# Films with (110) faces and their calculated density of states near the Fermi level, work function and surface energy

What you see in the table are the density of states near the Fermi level, work function and surface energy of 11 films with (110) faces, calculated with r2SCAN using VASP 6.6.1.

| crystal | crystal structure | film | DOS within 0.2 eV of the Fermi level (states/eV per atom) | work function (eV) | surface energy (J/m²) |
|---|---|---|---|---|---|
| PtSn4(110) | Ccce | 11.2 Å | 0.378 | 4.210 | 0.6 |
| LaIrP(110) | I4_1md | 7.3 Å | 0.472 | 3.336 | 1.2 |
| Cr2In(110) | I4/mmm | 10.6 Å | 0.860 | 4.664 | 1.5 |
| VO2(110) | rutile | 6.4 Å | 0.173 | 5.549 | 0.3 |
| AlRu(110) | CsCl type | 16.8 Å | 0.828 | 4.774 | 2.5 |
| ZrTiCN(110) | P4/mmm | 4.5 Å | 0.355 | 2.692 | 1.5 |
| Li2GaAu(110) | F-43m | 4.4 Å | 0.235 | 3.123 | 0.8 |
| LiPd2Sn(110) | Heusler | 6.6 Å | 0.412 | 4.129 | 1.0 |
| Ru2Mo(110) | C2/m | 7.8 Å | 0.929 | 4.056 | 3.1 |
| Zr2Cu(110) | I4/mmm | 4.5 Å | 1.417 | 3.943 | 1.8 |
| Ti2VN3(110) | I4/mmm | 8.3 Å | 0.485 | 2.975 | 1.4 |

- The surface energy is highest for Ru2Mo(110) (3.1 J/m²) and lowest for VO2(110) (0.3 J/m²).
- As a rough pattern, crystals with a higher surface energy also tend to have a higher density of states near the Fermi level, though not every pair follows it.
- Not every pair fits. For ZrTiCN(110) the surface energy is 1.5 J/m² and for LaIrP(110) it is 1.2 J/m², so ZrTiCN(110) is ahead there. Its density of states near the Fermi level, however, is lower: 0.355 states/eV per atom for ZrTiCN(110), 0.472 states/eV per atom for LaIrP(110).